Exercise: comparing Young's modulus, Poisson's ratio, transverse speed of sound and mean nearest-neighbour distance across crystals of three elements

For this exercise, 7 crystals of three elements were calculated with PET-OMat-S in UPET, and the table gives their Young's modulus, Poisson's ratio, transverse speed of sound and mean nearest-neighbour distance.

\begin{tabular}{lrrrrr}
\hline
crystal & structure & Young's modulus (GPa) & Poisson's ratio & transverse speed of sound (km/s) & mean nearest-neighbour distance (Å) \\
\hline
Cu2AgIr & Pmm2 & 135.79 & 0.350 & 2.01 & 2.64 \\
Al2Cu2Pt & R3m & 119.94 & 0.341 & 2.24 & 2.58 \\
Mn4SbAs3 & P-6m2 & 86.18 & 0.216 & 2.28 & 2.57 \\
FeCo2Pd & Pmmm & 139.04 & 0.343 & 2.34 & 2.49 \\
Ni3SeS & P3 & 120.88 & 0.327 & 2.61 & 2.29 \\
Co10NiIr & P3m1 & 250.44 & 0.259 & 3.11 & 2.46 \\
MgCuO2 & Amm2 & 141.37 & 0.308 & 3.48 & 2.00 \\
\hline
\end{tabular}

If we order the crystals by mean nearest-neighbour distance, the transverse speed of sound mostly falls along the list. Check Co10NiIr and Ni3SeS for yourself. Co10NiIr has the larger mean nearest-neighbour distance (2.46 Å, against 2.29 Å for Ni3SeS), yet its transverse speed of sound (3.11 km/s) is higher than that of Ni3SeS (2.61 km/s). In this set, no crystal has a mean nearest-neighbour distance above that of Cu2AgIr (2.64 Å), and none has one below that of MgCuO2 (2.00 Å).